## Calculated minimum direct gap and effective electron mass of crystals of space group C2/m that contain oxygen

The minimum direct gap and effective electron mass of 11 crystals of space group C2/m that contain oxygen are listed in the table below. All values were calculated with PBE in SIESTA.

```
crystal    minimum direct gap (eV)  electron mass (mₑ)
LaTaSn2O6                    1.916               0.376
LaTaPb2O6                    1.946               0.356
Mg2Zn3O5                     2.640               0.236
YGaO3                        2.803               0.391
HfTiO4                       2.922               0.842
Si3CO8                       3.188               1.984
Mg5ZnO6                      3.710               0.314
K2MgHfO4                     3.816               0.812
Na2CO3                       3.931               0.609
LuAlO3                       4.160               0.387
Al2O3                        4.656               0.373
```

The minimum direct gap and the effective electron mass do not appear to be related in any systematic way here. The effective electron mass is largest for Si3CO8 (1.984 mₑ) and smallest for Mg2Zn3O5 (0.236 mₑ). It should be kept in mind that such calculations do not establish whether each of these crystals can be synthesized. Some are known only as computed structures.